### Computed density of states near the Fermi level and volume per atom for a set of crystals that contain zirconium

For each of 19 crystals that contain zirconium, the density of states near the Fermi level and volume per atom given in the table were obtained from r2SCAN calculations carried out with GPAW 26.7.0.

| crystal | structure | DOS within 0.2 eV of the Fermi level (states/eV per atom) | volume per atom (Å³) |
|---|---|---|---|
| ZrSiC2 | P4/mmm | 0.187 | 11.4 |
| ZrTaNb2N4 | P3m1 | 0.217 | 10.9 |
| ZrTaB2 | P4/mmm | 0.303 | 13.2 |
| Zr2Si3Ge | C2 | 0.309 | 16.9 |
| ZrN | rock salt | 0.326 | 12.0 |
| ZrCuGe2 | P4/nmm | 0.397 | 16.5 |
| ZrTa3Si4 | Pm | 0.461 | 15.7 |
| ZrTaSi2 | Pmmm | 0.487 | 16.8 |
| Zr2W3Si4 | C2/m | 0.518 | 15.9 |
| ZrMoSiGe | Pmmm | 0.521 | 16.6 |
| ZrNi | Cmcm | 0.541 | 16.5 |
| ZrHfB2 | P4/mmm | 0.549 | 14.4 |
| Zr2TaNbSi4 | P2/m | 0.559 | 18.2 |
| ZrWN | P4/nmm | 0.880 | 14.5 |
| Zr2Ir | I4/mcm | 0.982 | 20.3 |
| ZrS | zinc blende | 1.058 | 23.5 |
| Zr6Ga2Ni | P-62m | 1.092 | 19.9 |
| Zr3Cu | Cu3Au type | 1.217 | 19.9 |
| ZrHf | R-3m | 1.426 | 22.9 |

ZrHf shows the highest density of states near the Fermi level in the set, 1.426 states/eV per atom, while the lowest density of states near the Fermi level, 0.187 states/eV per atom, is found for ZrSiC2. A positive relation between volume per atom and density of states near the Fermi level is apparent. Crystals whose volume per atom is larger generally have a higher density of states near the Fermi level, though not in every case. Zr2Si3Ge and ZrHfB2 go against this tendency. Zr2Si3Ge has the larger volume per atom of the two (16.9 Å³ against 14.4 Å³). Yet its density of states near the Fermi level is lower: 0.309 states/eV per atom against 0.549 states/eV per atom.